Computed values of formation energy and volume per atom across crystals that contain silicon

The table below lists the formation energy and volume per atom of 18 crystals that contain silicon, calculated with LDA in GPAW 26.7.0.

\begin{tabular}{lrrr}
\hline
crystal & structure & formation energy (eV/atom) & volume per atom (Å³) \\
\hline
TaAlSiGeO8 & I-4m2 & -2.7971 & 9.9 \\
Si3N4 & P6\_3/m & -1.4046 & 10.4 \\
SiGePb2O8 & C2/m & -1.7133 & 10.9 \\
TiSi2C3 & I-4m2 & -0.0826 & 11.0 \\
In2Si2O7 & C2/m & -2.5493 & 11.7 \\
ZrCo6Si2Ge4 & P-6m2 & -0.5453 & 12.1 \\
CoPtSiGe & Pmn2\_1 & -0.5548 & 13.6 \\
RuSi2 & P4/mmm & -0.4538 & 14.0 \\
TiNbSi2 & Pmmm & -0.5111 & 14.5 \\
Ti6Si2Ge & P-62m & -0.7081 & 15.1 \\
HfPtSi & Pnma & -1.1584 & 15.5 \\
ZrTiSiGe & Pm & -0.8386 & 16.1 \\
LaIr3Si2 & P6/mmm & -0.9253 & 16.3 \\
Si3Ge8C & Pm & 0.2034 & 19.5 \\
SiGe7 & P3m1 & 0.0116 & 21.9 \\
Si3Ge4Sn & P-43m & 0.0546 & 22.4 \\
SiGe18Sn & Cm & 0.0238 & 22.7 \\
Si5Sn3 & Pm & 0.1108 & 24.3 \\
\hline
\end{tabular}

In general, the formation energy is higher where the volume per atom is larger, with some exceptions. One departure from the trend concerns HfPtSi and TiSi2C3. With a volume per atom of 15.5 Å³, HfPtSi lies above TiSi2C3 at 11.0 Å³, but its formation energy, −1.1584 eV/atom, is lower than that of TiSi2C3, −0.0826 eV/atom.

SiGePb2O8 and TiSi2C3 differ little in volume per atom, with 10.9 Å³ and 11.0 Å³ respectively, but considerably in formation energy, with −1.7133 eV/atom and −0.0826 eV/atom. At the two ends of the range in volume per atom are TaAlSiGeO8, with 9.9 Å³, and Si5Sn3, with 24.3 Å³. Dividing the table into the 3 crystals that contain tin and the remainder gives mean volumes per atom of 23.1 Å³ and 14.2 Å³, respectively.